### Distance to the site's neighbours and maximum gap near the Fermi level across point defects in crystals that contain aluminium

We calculate the distance to the site's neighbours and maximum gap near the Fermi level of 14 point defects in crystals that contain aluminium with PBEsol, running VASP 6.6.1, and collect the results in this table.

```
crystal    crystal structure                                                              defect  mean distance to neighbours (Å)  max. gap near the Fermi level (eV)
ScAlN2                  C2/m                                          Ge-doped, cell of 32 atoms                           2.3990                               0.202
AlGaO3                  C2/m                                                            16.7% Cl                           2.7747                               0.241
InAlSb2                  R3m  Cd-doped, −1% biaxial strain in the (0001) plane, cell of 28 atoms                           2.7554                               0.392
AlGa2AsP2               P3m1                                           S-doped, cell of 24 atoms                           2.4586                               0.873
AlCuO2              P6_3/mmc  Hg-doped, −1% biaxial strain in the (0001) plane, cell of 32 atoms                           2.1435                               1.331
Al5GaP6                   Pm                                          As-doped, cell of 24 atoms                           2.4270                               1.372
Al2GaP3                 P3m1                                                            11.1% Ge                           2.3671                               1.433
YSc3Al2N6                 Cm                                                             5.56% C                           2.2857                               1.561
Al2GaInN4                 Pm                                          Mg-doped, cell of 32 atoms                           2.0423                               1.758
TaAlO4                  Cmmm                                          Ti-doped, cell of 24 atoms                           1.9569                               1.804
GaAlN2                 P-4m2                                          Zn-doped, cell of 32 atoms                           2.0023                               2.492
LiAlH4                  Cmm2                   6.25% O, +0.75% biaxial strain in the (110) plane                           1.7393                               2.854
AlBN2                    R3m                                          Ge-doped, cell of 28 atoms                           1.8358                               2.872
Al5GaN6                 P31m                                                             5.56% O                           1.9592                               3.401
```

Crystals with a larger distance to the site's neighbours mostly have a smaller maximum gap near the Fermi level. The tendency does not hold for Cd-doped InAlSb2 and Ge-doped ScAlN2. Although Cd-doped InAlSb2 has a larger distance to the site's neighbours (2.7554 Å, against 2.3990 Å for Ge-doped ScAlN2), its maximum gap near the Fermi level of 0.392 eV is larger than the 0.202 eV of Ge-doped ScAlN2. Ti-doped TaAlO4 and Al5GaN6 with 5.56% O match closely in distance to the site's neighbours (1.9569 Å against 1.9592 Å) and still differ clearly in maximum gap near the Fermi level (1.804 eV against 3.401 eV). The table's largest distance to the site's neighbours belongs to AlGaO3 with 16.7% Cl (2.7747 Å), its smallest to LiAlH4 with 6.25% O (1.7393 Å).